### Worked example with crystals that contain copper and their densities of states near the Fermi level

We calculated the densities of states near the Fermi level for 10 crystals that contain copper and collected the results in the table below. The method was r2SCAN, and the program was VASP. As a first step, done beforehand, the crystal structures had been relaxed with PBE. The column with the mean atomic mass was taken from the formulas, not from the calculations.

\begin{tabular}{lrrr}
\hline
crystal & structure & DOS within 0.2 eV of the Fermi level (states/eV per atom) & mean atomic mass (u) \\
\hline
In4CuAu & I422 & 0.38 & 120.0 \\
CdCu2Sn & P-6m2 & 0.45 & 89.6 \\
Cu2Te & F-43m & 0.18 & 84.9 \\
BaGa4Cu3 & P4/mmm & 0.43 & 75.9 \\
Mg2Cu3Au & R-3m & 0.41 & 72.7 \\
FeCu3 & P4/mmm & 0.54 & 61.6 \\
TiCu & Pnma & 1.20 & 55.7 \\
Al2CuRh & P4mm & 0.42 & 55.1 \\
Al2Cu & C2/m & 0.28 & 39.2 \\
MgCuSn2H6 & Amm2 & 0.12 & 33.1 \\
\hline
\end{tabular}

We looked for a trend between the density of states near the Fermi level and the mean atomic mass and did not find one in this table. Of all the crystals, TiCu had the highest density of states near the Fermi level (1.20 states/eV per atom), while MgCuSn2H6 had the lowest (0.12 states/eV per atom).